**Tabulated density and mean nearest-neighbour distance for crystals that contain gold**

The following table gives the calculated density and mean nearest-neighbour distance of 17 crystals that contain gold. The calculations were carried out with PET-OMAD-S in UPET 0.3.1. The mean atomic mass given in the table is not a result of the calculations but follows directly from the formula.

| crystal | density (g/cm³) | mean nearest-neighbour distance (Å) | mean atomic mass (u) |
|---|---|---|---|
| Cs2AuSbCl6 (P4/mmm) | 4.37 | 2.78 | 80 |
| NiAu3 (Cu3Au type) | 17.59 | 2.79 | 162 |
| In4NiAg6Au (Cm) | 10.70 | 2.82 | 114 |
| InAgAu (R3m) | 12.39 | 2.85 | 140 |
| AuPdSn2 (P-3m1) | 10.75 | 2.74 | 135 |
| Au3Si (Fm-3m) | 15.46 | 2.78 | 155 |
| Li2Au (R3m) | 7.13 | 2.68 | 70 |
| Ag2Au3 (Immm) | 15.94 | 2.85 | 161 |
| LiCuAu2Se2 (P-6m2) | 10.48 | 2.66 | 104 |
| Ag2AuSn3 (Fmm2) | 10.05 | 2.84 | 128 |
| AgAu3 (I4/mmm) | 17.21 | 2.87 | 175 |
| LiAu2As2 (I4/mmm) | 8.97 | 2.69 | 110 |
| Cs2AuPCl6 (P4/mmm) | 4.42 | 2.65 | 71 |
| AgAuPd6Sn4 (C2/m) | 11.64 | 2.71 | 118 |
| ScAuO2 (R-3m) | 8.40 | 2.05 | 68 |
| Ag2Au (Cmcm) | 13.64 | 2.85 | 138 |
| Cu2AgAu (P3m1) | 12.49 | 2.59 | 108 |

Crystals with a larger mean nearest-neighbour distance tend to have a higher mean atomic mass as well. The tendency does not hold for Ag2Au and NiAu3. Here Ag2Au has the larger mean nearest-neighbour distance (2.85 Å, against 2.79 Å for NiAu3), but its mean atomic mass, 138 u, is lower than the 162 u found for NiAu3. The mean nearest-neighbour distance ranges from 2.05 Å for ScAuO2 to 2.87 Å for AgAu3. The comparison of NiAu3 with In4NiAg6Au is instructive. With a mean nearest-neighbour distance of 2.79 Å and 2.82 Å, respectively, the two are almost alike in this respect, but their mean atomic masses of 162 u and 114 u are clearly distinct.